Crystals that contain tin: formation energy, maximum zone-centre phonon frequency without LO shift and mean nearest-neighbour distance

For 14 crystals that contain tin I calculated the formation energy, maximum zone-centre phonon frequency without LO shift and mean nearest-neighbour distance with PBEsol, using SIESTA, and collected the results below.

```
crystal    structure  formation energy (eV/atom)  max. phonon at Γ, no LO shift (cm⁻¹)  mean nearest-neighbour distance (Å)
Sn2TeSe       P4/mmm                     -0.3703                                   102                               3.0880
Sn4SeS3        Pm-3m                     -0.5177                                   118                               2.9178
MgSnS2        P4/mmm                     -0.9486                                   184                               2.7649
CuAg2Sn       Pmn2_1                      0.0233                                   189                               2.8118
MgSnPbTe3       P3m1                     -0.5056                                   199                               3.0907
CuAu3Sn4       P-3m1                     -0.1006                                   225                               2.7226
Sc2ZnSn       P4/mmm                     -0.4772                                   231                               2.9213
CdSnF4          R-3m                     -2.3166                                   332                               2.3603
La3SnO         Pm-3m                     -1.6662                                   374                               2.7159
TaSnS2      P6_3/mmc                     -1.0703                                   399                               2.5478
Si6GeSn        P-42m                      0.0741                                   475                               2.4145
Na2SnO3         Cmcm                     -1.6545                                   667                               2.0896
TaAlSn2O6     P4/mmm                     -2.2745                                   749                               2.0694
Ba2ZrSnO6     P4/mmm                     -3.0329                                   757                               2.2520
```

As a rule, though with exceptions, the maximum zone-centre phonon frequency without LO shift is lower where the mean nearest-neighbour distance is larger. This does not hold for MgSnPbTe3 and Sn4SeS3, though: the mean nearest-neighbour distance of MgSnPbTe3 is larger (3.0907 Å compared with 2.9178 Å), yet its maximum zone-centre phonon frequency without LO shift is higher than that of Sn4SeS3 (199 cm⁻¹ compared with 118 cm⁻¹).